Calculated surface energy, work function and density of states near the Fermi level across films with (10-10) faces that contain silicon

The table lists the surface energy, work function and density of states near the Fermi level of 14 films with (10-10) faces that contain silicon, which we calculate with PBEsol in GPAW 26.7.0.

```
crystal          crystal structure    film  surface energy (J/m²)  work function (eV)  DOS within 0.2 eV of the Fermi level (states/eV per atom)
Si2GeC(10-10)               P6_3mc  14.7 Å                    0.3                 4.9                                                       0.23
TiSi(10-10)              NiAs type   8.9 Å                    1.5                 4.4                                                       0.63
HfSi(10-10)              NiAs type  15.9 Å                    1.5                 4.5                                                       0.28
Mg2PtSi(10-10)            P6_3/mmc  11.1 Å                    1.5                 3.8                                                       0.33
NbSiC2(10-10)               P6_3mc  11.1 Å                    1.7                 4.2                                                       0.26
MoSiC2(10-10)               P6_3mc   8.0 Å                    1.8                 4.6                                                       0.40
Co2PtSi6(10-10)              P-3m1   6.6 Å                    1.9                 4.9                                                       0.50
CoNi2Si6(10-10)              P-3m1   6.5 Å                    1.9                 4.9                                                       0.52
AlIr2Si2(10-10)              P-3m1   7.1 Å                    2.0                 4.8                                                       0.35
VPtSi(10-10)              P6_3/mmc   3.6 Å                    2.1                 4.9                                                       1.09
Co2NiSi6(10-10)              P-3m1  13.1 Å                    2.1                 4.9                                                       0.37
WMoSi2(10-10)                P-3m1   5.4 Å                    2.3                 4.6                                                       0.85
TiCoSi(10-10)                P-62m  15.5 Å                    3.1                 4.0                                                       0.89
Ta2V3Si(10-10)            P6_3/mmc   8.4 Å                    3.1                 4.4                                                       1.06
```

- Where the density of states near the Fermi level is higher, the surface energy is usually higher too.
- One exception involves TiSi(10-10) and AlIr2Si2(10-10). The density of states near the Fermi level of TiSi(10-10) is higher (0.63 states/eV per atom against 0.35 states/eV per atom), but its surface energy is lower (1.5 J/m² against 2.0 J/m²).
- CoNi2Si6(10-10) and Co2NiSi6(10-10) likewise break the pattern. CoNi2Si6(10-10) shows the higher density of states near the Fermi level, 0.52 states/eV per atom compared with 0.37 states/eV per atom, but its surface energy is lower, at 1.9 J/m² compared with 2.1 J/m² for Co2NiSi6(10-10).
- The density of states near the Fermi level ranges from 0.23 states/eV per atom for Si2GeC(10-10) to 1.09 states/eV per atom for VPtSi(10-10).
- The mean density of states near the Fermi level reaches 0.30 states/eV per atom among the 3 crystals that contain carbon and 0.62 states/eV per atom among the rest.